The table below lists distance to the site's neighbours and change in volume per atom for 17 point defects in crystals that contain molybdenum, calculated with PET-OMat-S in UPET.

| crystal | crystal structure | defect | mean distance to neighbours (Å) | change in volume (%) |
|---|---|---|---|---|
| HfMoCN | P3m1 | 11.1% Sn | 2.3226 | 1.61 |
| Ta3Al2Mo3C4 | P3m1 | 25% Si | 2.8791 | -0.96 |
| TiV2MoO10 | P4mm | N-doped, cell of 28 atoms | 1.9084 | -3.34 |
| ZrMo2 | cubic Laves | Ti-doped, cell of 24 atoms | 3.1614 | -0.98 |
| TaW2MoN4 | Amm2 | 8.33% C | 2.2045 | 0.11 |
| MoP2 | P6_3/mmc | V-doped, cell of 24 atoms | 2.3711 | -0.93 |
| Nb2WMo | P2/m | 25% Sc | 2.8431 | 1.46 |
| Nb2W2Mo | Cm | 10% Zr | 2.8497 | 0.68 |
| TaMo2C3 | P-6m2 | 4.17% S | 2.3692 | 1.55 |
| FeMoAs2 | Pmn2_1 | 12.5% W | 2.5707 | 0.08 |
| ZrMoN2 | P-6m2 | 25% W | 2.1367 | 0.00 |
| Mg3MoN4 | Pmn2_1 | S-doped, cell of 32 atoms | 2.3951 | 3.80 |
| WMo2 | CdI2 type | 11.1% Zr | 2.8007 | 1.03 |
| Mo | bcc | 12.5% Ta | 2.7528 | 1.71 |
| WMoO6 | P4/mmm | Nb-doped, cell of 32 atoms | 1.9806 | 0.99 |
| Mo3Sb7 | Im-3m | 16.7% W | 2.8584 | 0.07 |
| Mo6SbS8 | R-3 | 12.5% Cl | 2.5783 | 4.72 |

Knowing the distance to the site's neighbours of a crystal here says little about its change in volume per atom. Although V-doped MoP2 and S-doped Mg3MoN4 share nearly the same distance to the site's neighbours (2.3711 Å, 2.3951 Å), they differ clearly in change in volume per atom (-0.93 %, 3.80 %).